We calculate the mean nearest-neighbour distance and surface energy of 10 films that contain nickel with MEAM in LAMMPS, and the following table reports the results.

| crystal | crystal structure | film | mean nearest-neighbour distance (Å) | surface energy (J/m²) |
|---|---|---|---|---|
| MnNi(110) | CsCl type | 16.3 Å | 2.4943 | 0.901 |
| Al4Ni3(001) | C2/m | 4.6 Å | 2.3965 | 1.192 |
| NiCu5(100) | C2/m | 3.8 Å | 2.4318 | 1.405 |
| NiPd(100) | C2/m | 12.8 Å | 2.5710 | 1.472 |
| Ni3Pd2(100) | C2/m | 7.4 Å | 2.5550 | 1.748 |
| CoNi4(100) | C2/m | 10.6 Å | 2.4653 | 1.964 |
| Ni2Pt(100) | Immm | 5.3 Å | 2.4676 | 2.153 |
| Fe2CoNi(100) | I4/mmm | 5.5 Å | 2.4502 | 2.175 |
| Fe4Ni(100) | C2/m | 5.8 Å | 2.4138 | 2.405 |
| VNi2(010) | Immm | 7.1 Å | 2.5147 | 2.532 |

For the mean nearest-neighbour distance, NiPd(100) marks the upper end of the table at 2.5710 Å, and Al4Ni3(001) marks the lower end at 2.3965 Å. In this table the mean nearest-neighbour distance and the surface energy show no clear relation.